Band gap, volume per atom and elastic constant C11 of crystals of three elements

The band gap, volume per atom and elastic constant C11 shown below were computed for 10 crystals of three elements using PBE+D3(BJ) in CP2K.

| crystal | structure | band gap (eV) | volume per atom (Å³) | C11 (GPa) |
|---|---|---|---|---|
| Na2InSn | P6_3/mmc | 0.000 | 28.486 | 15.1 |
| BaAlSi | P-6m2 | 0.000 | 27.044 | 124.2 |
| GeSn4C3 | P-43m | 0.000 | 19.276 | 145.9 |
| In4SbP3 | P-43m | 0.000 | 27.966 | 79.8 |
| AlInBi2 | P3m1 | 0.000 | 35.229 | 63.3 |
| CdHgS2 | P-4m2 | 0.266 | 25.722 | 83.5 |
| Cd3SeS2 | I-4m2 | 0.846 | 26.475 | 82.0 |
| AlInS3 | P6_3/mmc | 1.059 | 20.533 | 118.5 |
| CsPbI3 | cubic perovskite | 1.066 | 50.943 | 42.5 |
| SrMgF4 | P4/mmm | 5.662 | 13.547 | 120.6 |

On the whole, the elastic constant C11 is lower where the volume per atom is larger, although the trend is not strict. An example of an exception is provided by BaAlSi and CdHgS2. The volume per atom is larger for BaAlSi (27.044 Å³) than for CdHgS2 (25.722 Å³), but the elastic constant C11 is higher for BaAlSi, at 124.2 GPa against 83.5 GPa. Although the volume per atom of Na2InSn (28.486 Å³) is close to that of In4SbP3 (27.966 Å³), the elastic constant C11 is quite different: 15.1 GPa for Na2InSn against 79.8 GPa for In4SbP3. Of all entries, GeSn4C3 shows the highest elastic constant C11 and Na2InSn the lowest.